### Calculated mean nearest-neighbour distance, formation energy and density of crystals that contain aluminium

12 crystals that contain aluminium are listed below with their mean nearest-neighbour distance, formation energy and density. All values were calculated with SevenNet-0 in SevenNet 0.13.0.

| crystal | structure | mean nearest-neighbour distance (Å) | formation energy (eV/atom) | density (g/cm³) |
|---|---|---|---|---|
| LaAlO3 | cubic perovskite | 2.0635 | -3.3377 | 6.42 |
| ScAlBi2O6 | I4/m | 2.0399 | -2.1929 | 8.04 |
| AlSbO4 | P3_121 | 1.7884 | -1.9317 | 3.63 |
| AlAgGe2O6 | R-3 | 1.9754 | -1.7230 | 4.78 |
| AlAuO3 | C2/c | 1.9679 | -1.3530 | 7.80 |
| YAl3N4 | P3m1 | 1.9336 | -1.2716 | 3.77 |
| Zr2AlN | R-3m | 2.4595 | -1.0935 | 5.55 |
| AlNi | P2_13 | 2.4428 | -0.6439 | 5.79 |
| AlCo | Cm | 2.4311 | -0.4701 | 5.86 |
| AlGa2SbAs2 | Cm | 2.5151 | -0.3165 | 4.74 |
| MnAlGe | P4/nmm | 2.5470 | -0.2395 | 5.68 |
| Al3W | I4/mmm | 2.6923 | -0.2234 | 7.31 |

In most cases, the mean nearest-neighbour distance is larger where the formation energy is higher. YAl3N4 has a higher formation energy than LaAlO3 (-1.2716 eV/atom against -3.3377 eV/atom). Its mean nearest-neighbour distance is nevertheless smaller: 1.9336 Å against 2.0635 Å. Range of the mean nearest-neighbour distance: from 1.7884 Å for AlSbO4 to 2.6923 Å for Al3W. Whether each crystal can actually be made is not settled by these calculations. Some are known only on paper.